The volume per atom and effective electron mass of crystals that contain magnesium

Using VASP 6.6.1 at the PBEsol level, we calculated the volume per atom and effective electron mass of 13 crystals that contain magnesium. The table summarizes the results.

```
crystal      structure  volume per atom (Å³)  electron mass (mₑ)
Mg2Cd2HgTe5        R3m                33.972                0.06
MgZnHgTe3       C222_1                31.852                0.08
MgCd3Se2S2         R3m                25.923                0.11
MgZnSe2           P3m1                24.255                0.13
MgCdTeS            R3m                28.292                0.14
MgZnSn2O6           Pm                11.806                0.15
MgZnCdS3        C222_1                22.064                0.19
Mg2Zn3O5           R3m                11.870                0.23
Mg2TeS            P3m1                27.503                0.23
Mg4Te3S          Pm-3m                23.865                0.23
Mg4CdO5             Cm                12.668                0.31
CaMg3H8           Immm                11.227                0.61
SrMgO4          P2_1/c                11.900                1.18
```

With 33.972 Å³, Mg2Cd2HgTe5 shows the largest volume per atom. CaMg3H8 shows the smallest, with 11.227 Å³. Crystals with a larger effective electron mass tend to have a smaller volume per atom.

Mg2TeS departs from this trend: its effective electron mass of 0.23 mₑ exceeds the 0.15 mₑ of MgZnSn2O6, yet its volume per atom of 27.503 Å³ is larger than the 11.806 Å³ of MgZnSn2O6. A further exception is MgCdTeS: its effective electron mass is larger than that of MgCd3Se2S2 (0.14 mₑ against 0.11 mₑ), yet its volume per atom is larger (28.292 Å³ against 25.923 Å³).